The table below lists the maximum zone-centre phonon frequency without LO shift, transverse speed of sound and volume per atom of 10 crystals that contain selenium, calculated with PET-OMat-S in UPET.

| crystal | max. phonon at Γ, no LO shift (cm⁻¹) | transverse speed of sound (km/s) | volume per atom (Å³) |
|---|---|---|---|
| Cd3HgSe2S2 (Pm) | 255 | 1.66 | 28.225 |
| HgSe (P3_221) | 217 | 1.03 | 29.333 |
| Ge2SnTe2Se (P-3m1) | 153 | 2.09 | 27.346 |
| CdHgTeSe (Pmm2) | 156 | 1.45 | 33.457 |
| WSeO6 (P2_1) | 937 | 2.78 | 13.591 |
| Cd3PbSe4 (Pm-3m) | 134 | 1.94 | 25.358 |
| Cd6TeSeS4 (P3m1) | 275 | 1.78 | 28.337 |
| Y2Se3 (Immm) | 197 | 2.17 | 29.642 |
| Mg2Hg6Te6SeS (R3m) | 304 | 1.42 | 33.972 |
| CdPb3Te3Se (Pmmm) | 120 | 1.58 | 32.397 |

Among these crystals, HgSe has the lowest transverse speed of sound (1.03 km/s) and WSeO6 the highest (2.78 km/s). Crystals with a higher transverse speed of sound mostly have a smaller volume per atom. Cd3HgSe2S2 and Y2Se3 break the rule: Y2Se3 has a higher transverse speed of sound (2.17 km/s against 1.66 km/s) and still a larger volume per atom (29.642 Å³ against 28.225 Å³). Likewise, CdHgTeSe has a higher transverse speed of sound than HgSe (1.45 km/s and 1.03 km/s), while its volume per atom is larger (33.457 Å³ and 29.333 Å³). The 4 crystals that contain mercury have a mean transverse speed of sound of 1.39 km/s, the others one of 2.06 km/s.